### Table of band gap, formation energy and volume per atom for crystals of space group P1

The table lists band gap, formation energy and volume per atom for 11 crystals of space group P1, calculated with PBE in SIESTA 5.4.2. Unlike the other quantities, the mean atomic mass requires no calculation beyond the formula.

```
crystal,band gap (eV),formation energy (eV/atom),mean atomic mass (u),volume per atom (Å³)
AlIn5SbAs3P2,0.000,-0.2581,84.1,28.91
Co2Ni2SiGe3,0.000,-0.2777,60.2,13.21
HfTiW2O8,0.000,-2.4606,60.2,10.77
AlGaIn2Se3S3,0.000,-0.6178,65.9,22.81
BaSr3In4O10,1.022,-2.2334,56.6,16.63
MgSiGeSnN4,1.503,-0.4659,37.5,13.18
Mg4Zr2SiSnN8,2.276,-1.1187,33.7,13.65
SiGeSnO6,2.576,-1.7591,35.0,14.68
YInSiGeO7,2.888,-2.4221,37.9,13.47
SiGeC2O8,4.050,-1.4623,21.1,12.24
NaCa2LiSi2H2O8,4.758,-2.5326,18.5,11.53
```

The table shows a tendency for the band gap to be smaller in crystals whose mean atomic mass is higher. Against the trend, YInSiGeO7, although its mean atomic mass (37.9 u) is higher than that of Mg4Zr2SiSnN8 (33.7 u), has a band gap of 2.888 eV, which is larger than the 2.276 eV of Mg4Zr2SiSnN8.